This entry covers 12 sheets that contain hafnium. Their mean nearest-neighbour distance and energy above the bulk were calculated with MACE-MPA-0+D3(BJ), using MACE.

```
crystal               form  mean nearest-neighbour distance (Å)  energy above the bulk (J/m²)
Hf3Se5S           2 layers                                2.604                          0.47
HfTe5         single layer                                2.895                          0.43
ZrHf2Se2S4    single layer                                2.573                          0.43
Zr3HfSe8      single layer                                2.688                          0.42
Hf3Se2S4      single layer                                2.566                          0.42
HfSn2S6       single layer                                2.570                          0.41
ZrHf2Ti2S10       2 layers                                2.461                          0.41
Hf4TiSnS12    single layer                                2.508                          0.40
HfSn3S8           2 layers                                2.563                          0.39
HfSn4S10          2 layers                                2.567                          0.37
ZrHf2TiBr4N4  single layer                                2.283                          0.20
HfCdCl6           3 layers                                2.486                          0.20
```

Hf4TiSnS12 and HfCdCl6 match closely in mean nearest-neighbour distance (2.508 Å, 2.486 Å). Their energy above the bulk values of 0.40 J/m² and 0.20 J/m² do not. In this table, the energy above the bulk tends to be higher where the mean nearest-neighbour distance is larger. HfSn4S10 and ZrHf2Ti2S10 do not fit the tendency. The mean nearest-neighbour distance is 2.567 Å for HfSn4S10 and 2.461 Å for ZrHf2Ti2S10. The energy above the bulk is 0.37 J/m² for HfSn4S10 and 0.41 J/m² for ZrHf2Ti2S10, so the energy above the bulk of HfSn4S10 is lower. The 8 crystals that contain sulfur have a mean energy above the bulk of 0.41 J/m². The others have a mean of 0.31 J/m².